We calculated the maximum atomic spin moment, Fermi velocity and density of states near the Fermi level of 11 crystals that contain nickel with r2SCAN, using VASP, and the results are listed below. Before running these calculations, we relaxed all structures with PBEsol.

| crystal | structure | max. spin moment of an atom (μB) | mean Fermi velocity (×10⁵ m/s) | DOS within 0.2 eV of the Fermi level (states/eV per atom) |
|---|---|---|---|---|
| MnCoNi2 | F-43m | 3.5 | 2.449 | 0.91 |
| ZnCrFeNi | P4mm | 3.3 | 2.830 | 0.67 |
| FeCo2Ni | P4/mmm | 2.9 | 4.101 | 0.69 |
| FeNi | C2/m | 2.9 | 3.775 | 0.69 |
| FeNi | Pmmn | 2.8 | 3.458 | 0.72 |
| CoNi2Pd | F-43m | 2.1 | 3.549 | 0.82 |
| Co2Ni | I4/mmm | 1.9 | 3.813 | 0.82 |
| Ni2Pt | Immm | 0.8 | 3.223 | 1.14 |
| Ni3Pd | Fm-3m | 0.8 | 3.634 | 1.02 |
| NiCu | P4/nmm | 0.6 | 3.392 | 0.80 |
| GaNi3 | Cu3Au type | 0.3 | 3.101 | 0.60 |

MnCoNi2 comes out on top in maximum atomic spin moment, at 3.5 μB, while GaNi3 sits at the bottom with 0.3 μB. In this table there is no clear relation between maximum atomic spin moment and density of states near the Fermi level. The mean maximum atomic spin moment is 3.0 μB for the 4 crystals that contain iron and 1.4 μB for all others.